For 15 crystals of space group R3m, the elastic constant C13, Poisson's ratio, bulk modulus and volume per atom were calculated with MACE-MPA-0, using MACE, and the results are collected in the table.

```
crystal,C13 (GPa),Poisson's ratio,bulk modulus (GPa),volume per atom (Å³)
YSc2Al2P5,58,0.28,94,18.412
Zr4NiPt3Ge4,116,0.34,164,19.185
Mg2ZnBeTe4,29,0.33,46,30.269
Zn5SeS4,38,0.31,67,20.881
Al5AsP3N,66,0.35,97,19.071
CoNi2Pd,114,0.30,199,12.252
AgSnTeSe,37,0.35,48,26.096
In5As4N,39,0.35,59,26.725
SnPbSeS,37,0.31,45,27.608
Ge2TeSe,20,0.32,30,25.831
Al7As3P4,54,0.31,90,21.795
Ga8As4P3N,42,0.29,74,20.968
LaLuBiSb,38,0.26,52,32.492
Zn4Cd3HgSe8,30,0.34,46,26.927
HfWCN,206,0.32,280,11.054
```

Crystals with a larger volume per atom tend to have a lower bulk modulus. The volume per atom of LaLuBiSb is larger than that of Ge2TeSe, 32.492 Å³ compared with 25.831 Å³, and still its bulk modulus is higher: 52 GPa for LaLuBiSb, 30 GPa for Ge2TeSe. The largest volume per atom in this set belongs to LaLuBiSb (32.492 Å³) and the smallest to HfWCN (11.054 Å³). A mean volume per atom of 27.399 Å³ is found for the 3 crystals that contain tellurium, compared with 21.448 Å³ for all others.